**Table of maximum atomic spin moment and maximum gap near the Fermi level: point defects in crystals that contain magnesium**

Calculated with PBE+D3(BJ) in SIESTA 5.4.2, the maximum atomic spin moment and maximum gap near the Fermi level of 6 point defects in crystals that contain magnesium are listed here. Relaxation of the structures was done earlier, with PBE.

```json
[
  {"crystal": "MgZnSn4O10", "crystal structure": "Amm2", "defect": "Ga-doped, cell of 48 atoms", "max. spin moment of an atom (μB)": 0.1, "max. gap near the Fermi level (eV)": 1.2},
  {"crystal": "Mg3HgO4", "crystal structure": "Cmmm", "defect": "Hg vacancy, cell of 31 atoms", "max. spin moment of an atom (μB)": 0.2, "max. gap near the Fermi level (eV)": 1.2},
  {"crystal": "MgGa4CdO8", "crystal structure": "F-43m", "defect": "Ga vacancy, cell of 27 atoms", "max. spin moment of an atom (μB)": 0.5, "max. gap near the Fermi level (eV)": 1.6},
  {"crystal": "MgZn2O3", "crystal structure": "Cm", "defect": "Zn vacancy (site 1 of 4), cell of 23 atoms", "max. spin moment of an atom (μB)": 0.4, "max. gap near the Fermi level (eV)": 1.7},
  {"crystal": "MgTe", "crystal structure": "wurtzite", "defect": "Mg vacancy, cell of 35 atoms", "max. spin moment of an atom (μB)": 0.4, "max. gap near the Fermi level (eV)": 2.3},
  {"crystal": "Mg2GeSnO6", "crystal structure": "R3", "defect": "Ge vacancy, cell of 39 atoms", "max. spin moment of an atom (μB)": 0.6, "max. gap near the Fermi level (eV)": 2.4}
]
```

Broadly, maximum atomic spin moment rises with maximum gap near the Fermi level. The tendency fails for the Mg vacancy in MgTe and the Ga vacancy in MgGa4CdO8: maximum gap near the Fermi level 2.3 eV against 1.6 eV, maximum atomic spin moment 0.4 μB against 0.5 μB. The crystal with the larger maximum gap near the Fermi level, the Mg vacancy in MgTe, has the smaller maximum atomic spin moment.